Table of Debye temperature and lattice parameter c for crystals of space group R3 that contain hydrogen

This table lists the Debye temperature and lattice parameter c of 6 crystals of space group R3 that contain hydrogen. All values were calculated with PBEsol in the unnamed plane-wave code.

| crystal | elastic Debye temperature (K) | c (Å) |
|---|---|---|
| SrAl3Ge3Pb2H3 | 201 | 14.575 |
| Sr2CaGa3Sn3H3 | 303 | 14.885 |
| Sr2Al3Ge3PbH3 | 335 | 14.636 |
| Sr2CaGa3Ge3H3 | 367 | 14.408 |
| SrCa2Ga3Ge3H3 | 380 | 14.199 |
| Sr2CaGa3Si3H3 | 422 | 14.343 |

Crystals with a higher Debye temperature tend to have a smaller lattice parameter c. Sr2CaGa3Sn3H3 and SrAl3Ge3Pb2H3 break the pattern. Sr2CaGa3Sn3H3 has the higher Debye temperature, at 303 K against 201 K. Its lattice parameter c, 14.885 Å, is larger than the 14.575 Å of SrAl3Ge3Pb2H3. The lattice parameter c spans a range from 14.199 Å for SrCa2Ga3Ge3H3 to 14.885 Å for Sr2CaGa3Sn3H3.